## Crystals that contain aluminium and their density, shear modulus and formation energy

The table below lists the density, shear modulus and formation energy of 16 crystals that contain aluminium. All values were calculated with PBEsol in the unnamed plane-wave code.

| crystal | structure | density (g/cm³) | shear modulus (GPa) | formation energy (eV/atom) |
|---|---|---|---|---|
| AlGa2BP4 | Pm | 3.51 | 60 | −0.3046 |
| Al2Ga3InP6 | C2 | 3.71 | 46 | −0.4211 |
| AlGaSbP | P3m1 | 4.27 | 37 | −0.2493 |
| Al2Ga4Sb3P3 | P3m1 | 4.49 | 36 | −0.1746 |
| Y2ScAlO6 | P-6m2 | 4.59 | 77 | −3.4625 |
| AlGaInAs3 | Cm | 4.95 | 36 | −0.3077 |
| Zr4Al2CN | P-3m1 | 5.59 | 96 | −0.9601 |
| ZrAl6W | P4/mmm | 5.70 | 92 | −0.3081 |
| AlGa2InO6 | P-3m1 | 5.87 | 75 | −2.0450 |
| La6MgAl | P4/mmm | 6.05 | 21 | −0.1096 |
| HfZn3Al3 | R-3m | 6.12 | 54 | −0.1351 |
| AlIn2Sb3 | P-3m1 | 6.62 | 12 | 0.0116 |
| Ga3AlN4 | R-3m | 6.65 | 166 | −0.4471 |
| Al4CoNi2Rh | Pmmm | 6.69 | 84 | −0.7397 |
| AlCuAg2 | P3m1 | 8.43 | 38 | −0.0229 |
| MnAlFePt | F-43m | 10.89 | 85 | −0.4106 |

In most cases, a higher shear modulus was accompanied by a lower formation energy. An exception to this tendency was ZrAl6W: its shear modulus was higher than that of AlGa2InO6 (92 GPa against 75 GPa), yet its formation energy was higher (−0.3081 eV/atom against −2.0450 eV/atom).

The highest shear modulus in the table was found for Ga3AlN4 (166 GPa), the lowest for AlIn2Sb3 (12 GPa). Among the crystals in the table, 3 contain antimony. Their mean shear modulus was 28 GPa, while that of the others was 72 GPa.